Crystals of space group Amm2: density, longitudinal speed of sound and estimated Vickers hardness

Calculated density, longitudinal speed of sound and estimated Vickers hardness for 7 crystals of space group Amm2 follow. Method: PET-OMat-S, program: UPET.

<table>
<tr><th>crystal</th><th>density (g/cm³)</th><th>longitudinal speed of sound (km/s)</th><th>estimated Vickers hardness (GPa)</th></tr>
<tr><td>Si5GeSnC</td><td>3.9</td><td>5.5</td><td>4</td></tr>
<tr><td>Al3GaSb3As</td><td>4.3</td><td>4.6</td><td>4</td></tr>
<tr><td>Ga2In2SbP3</td><td>4.7</td><td>4.5</td><td>5</td></tr>
<tr><td>Al4SbAsP2</td><td>3.2</td><td>6.0</td><td>6</td></tr>
<tr><td>Si5Ge3</td><td>3.5</td><td>6.5</td><td>8</td></tr>
<tr><td>Al2B2AsP3</td><td>3.0</td><td>8.1</td><td>10</td></tr>
<tr><td>Al4PN3</td><td>2.9</td><td>9.1</td><td>12</td></tr>
</table>

Longitudinal speed of sound ranges from 4.5 km/s for Ga2In2SbP3 to 9.1 km/s for Al4PN3. Crystals with a higher density mostly have a lower longitudinal speed of sound. The tendency does not hold for Si5Ge3 and Al4SbAsP2. Despite a higher density (3.5 g/cm³ against 3.2 g/cm³), Si5Ge3 has a higher longitudinal speed of sound, 6.5 km/s against 6.0 km/s. Mean longitudinal speed of sound: 5.0 km/s for the 3 crystals that contain antimony, 7.3 km/s for the rest.